# Calculated formation energy, density, band gap and lattice parameter a for crystals of space group Pm that contain tin

The table lists the formation energy, density, band gap and lattice parameter a of 6 crystals of space group Pm that contain tin, calculated with PW91 in SIESTA 5.4.2.

```
crystal	formation energy (eV/atom)	density (g/cm³)	band gap (eV)	a (Å)
Sn2Te3Se	-0.18	5.8	0.0	6.2110
Cs2SnPbBr3Cl3	-1.71	4.2	1.3	7.8239
KScHfSnO6	-2.70	5.6	2.4	5.1495
Si3GeSn2N8	-0.40	4.7	1.5	7.9252
ZrSi3GeSnN8	-0.70	4.4	1.8	7.9382
Cu2Ag3AuSn2	0.05	10.2	0.0	5.9516
```

The lattice parameter a ranges from 5.1495 Å for KScHfSnO6 to 7.9382 Å for ZrSi3GeSnN8. For most crystals, the larger the lattice parameter a, the lower the density. Compare Sn2Te3Se and KScHfSnO6. With 6.2110 Å, the lattice parameter a of Sn2Te3Se is larger than the 5.1495 Å of KScHfSnO6, yet its density, 5.8 g/cm³, is higher than 5.6 g/cm³.